Calculations with EAM, carried out in LAMMPS, provided the mean nearest-neighbour distance, elastic constant C12 and elastic constant C44 of the 10 crystals that contain magnesium given in the table.

\begin{tabular}{lrrrr}
\hline
crystal & structure & mean nearest-neighbour distance (Å) & C12 (GPa) & C44 (GPa) \\
\hline
MgPb3 & Cu3Au type & 3.4039 & 42 & 20 \\
MgZr3 & Cu3Au type & 3.1696 & 96 & 53 \\
Mg7Zr & Fm-3m & 3.1404 & 45 & 37 \\
MgAg & CsCl type & 2.9453 & 76 & 51 \\
MgAu3 & Cu3Au type & 2.9196 & 121 & 45 \\
MgAu & CsCl type & 2.9159 & 103 & 66 \\
Mg3Au8Pd & P-4m2 & 2.8013 & 91 & 39 \\
MgAuPd6 & P4/mmm & 2.7662 & 137 & 53 \\
MgPd2Pt5 & I4/mmm & 2.7455 & 220 & 70 \\
Mg2Cu3Au & R-3m & 2.7177 & 75 & 33 \\
\hline
\end{tabular}

With 220 GPa, MgPd2Pt5 has the highest elastic constant C12 of all crystals in the table, whereas the elastic constant C12 of MgPb3 is lowest, at 42 GPa. The elastic constants C44 and elastic constants C12 in the table are broadly correlated: crystals with a higher elastic constant C44 mostly show a higher elastic constant C12.

One deviation from the trend is found when MgZr3 is compared with MgAu3: with a higher elastic constant C44 (53 GPa against 45 GPa), MgZr3 nevertheless has an elastic constant C12 that is lower (96 GPa against 121 GPa). Among the crystals in the table, 3 contain palladium. Their mean elastic constant C12 is 149 GPa, while that of the others is 80 GPa.